**Calculated elastic constant C13 and bulk modulus for crystals of space group P3m1**

For 9 crystals of space group P3m1 I calculated the elastic constant C13 and bulk modulus with PET-OMat-S+D3(BJ), using UPET. The results are in the table below.

| crystal | C13 (GPa) | bulk modulus (GPa) |
|---|---|---|
| GaInAs2 | 30.09 | 60.69 |
| Mg4Te3Se | 28.73 | 39.21 |
| Al6Ga2Te2Se3S3 | 10.36 | 30.61 |
| Zn3HgSeS3 | 42.43 | 65.74 |
| Ga4In4Sb4As3P | 24.57 | 51.99 |
| CdPbI4 | 8.13 | 14.59 |
| Hg2TeS | 35.30 | 44.26 |
| Al2Ga4As3P3 | 33.52 | 74.44 |
| Ga8Se5S3 | 9.76 | 32.73 |

As a rule, the higher the bulk modulus, the higher the elastic constant C13, although the trend is not strict. One case against the trend: for GaInAs2 the bulk modulus is 60.69 GPa and the elastic constant C13 is 30.09 GPa, for Hg2TeS the bulk modulus is 44.26 GPa and the elastic constant C13 is 35.30 GPa. The higher bulk modulus here comes with the lower elastic constant C13. The highest bulk modulus in the table belongs to Al2Ga4As3P3 (74.44 GPa), the lowest to CdPbI4 (14.59 GPa). Of the entries, 3 contain arsenic. Their mean bulk modulus is 62.37 GPa, while the other crystals come to 37.86 GPa.